# Table of calculated electron affinity, band gap and ionisation energy for sheets that contain selenium

The following table contains 6 sheets that contain selenium. For each, the electron affinity, band gap and ionisation energy were computed with revPBE+D3(BJ) in CP2K. The geometries were taken from an earlier relaxation carried out with PBE+D3(BJ).

| crystal | form | electron affinity (eV) | band gap (eV) | ionisation energy (eV) |
|---|---|---|---|---|
| BiSb3Te4Se2 | 2 layers | 4.3 | 0.48 | 4.8 |
| BiSbSe3 | 2 layers | 4.8 | 0.51 | 5.3 |
| GeAsSe | 2 layers | 3.8 | 1.66 | 5.5 |
| GaSe | turned 180°, Se over Se | 3.8 | 1.72 | 5.5 |
| In6Te2Se3S | single layer | 4.1 | 1.63 | 5.7 |
| GeSnSe4 | single layer | 5.5 | 0.29 | 5.8 |

As a rule, the crystals whose band gap is larger are those whose electron affinity is smaller. The tendency is not without exceptions. One departure from the trend concerns BiSbSe3 and BiSb3Te4Se2. With a band gap of 0.51 eV, BiSbSe3 lies above BiSb3Te4Se2 at 0.48 eV, but its electron affinity, 4.8 eV, is larger than that of BiSb3Te4Se2, 4.3 eV. No crystal in the table exceeds the band gap of GaSe, which is 1.72 eV, and none falls below that of GeSnSe4, which is 0.29 eV.